Calculations with r2SCAN in the unnamed plane-wave code give the band gap and mean nearest-neighbour distance of 8 crystals that contain bromine, collected in the table below. The mean atomic mass is not a result of the calculations. It follows directly from the chemical formula.

| crystal | structure | band gap (eV) | mean atomic mass (u) | mean nearest-neighbour distance (Å) |
|---|---|---|---|---|
| In2Tl2IBr2Cl | P4mm | 1.82 | 120.1 | 3.2717 |
| SrHgBr3 | R3c | 0.00 | 105.6 | 3.0361 |
| Cs2Pb2Br3Cl3 | Pmm2 | 2.23 | 102.6 | 3.0683 |
| AgBr | CsCl type | 0.74 | 93.9 | 3.0881 |
| MgSnPbBr6 | P312 | 2.24 | 92.2 | 2.7809 |
| CsRbCuBr4 | I-4m2 | 0.79 | 85.9 | 2.7474 |
| Li2BrCl | P-3m1 | 5.92 | 32.3 | 2.6438 |
| Li4BrCl3 | Pm-3m | 6.85 | 26.8 | 2.6075 |

In2Tl2IBr2Cl tops the list for mean nearest-neighbour distance with 3.2717 Å, while Li4BrCl3 comes last with 2.6075 Å. As a rule, mean nearest-neighbour distance and mean atomic mass rise together in this table. Not every pair fits. With a mean nearest-neighbour distance of 3.0881 Å, AgBr is ahead of SrHgBr3 at 3.0361 Å, but its mean atomic mass of 93.9 u is lower than the 105.6 u of SrHgBr3.